### Films with (100) faces that contain oxygen, calculated minimum direct gap and ionisation energy

The table holds minimum direct gap and ionisation energy for 7 films with (100) faces that contain oxygen. The values come from revPBE+D3(BJ) calculations run in CP2K 2026.2. The geometries come from a prior relaxation with PBEsol.

```
crystal          crystal structure    film  minimum direct gap (eV)  ionisation energy (eV)
La2AlGaO6(100)                I4/m   8.1 Å                      3.4                     6.0
SiGeO4(100)                 Pmn2_1   4.2 Å                      0.2                     7.1
AlIn2Cu3O6(100)               C2/m  14.1 Å                      0.2                     5.6
Ga2O3(100)                    C2/m  11.9 Å                      2.3                     7.0
K2HgO2(100)                 I4/mmm   3.9 Å                      1.8                     2.6
Al2O3(100)                    C2/m  17.2 Å                      4.7                     6.9
MgSiO3(100)                   C2/m  20.7 Å                      3.3                     6.4
```

The highest ionisation energy in the table belongs to SiGeO4(100) (7.1 eV), the lowest to K2HgO2(100) (2.6 eV). In this table, ionisation energy and minimum direct gap show no clear relation.